# Minimum direct gap and bulk modulus across a set of crystals that contain nitrogen

Below are minimum direct gap and bulk modulus for 9 crystals that contain nitrogen. Every value is a calculated result. The calculations used PBEsol and were run in VASP 6.6.1.

| crystal | minimum direct gap (eV) | bulk modulus (GPa) |
|---|---|---|
| AlBPN (Pmc2_1) | 0.9 | 168 |
| ZrSi3Ge2N8 (C2) | 1.8 | 187 |
| Hf2N2O (Cmc2_1) | 3.4 | 87 |
| Y3GaN4 (R-3m) | 1.3 | 176 |
| GaInN2 (R3m) | 0.2 | 154 |
| ScAlIn2N4 (Cmmm) | 1.1 | 203 |
| Sc3GaN4 (Cmmm) | 0.4 | 211 |
| YSc2GaN4 (R-3m) | 1.4 | 199 |
| Y3AlN4 (Cmmm) | 0.3 | 172 |

The minimum direct gap does not follow the bulk modulus in any clear way here.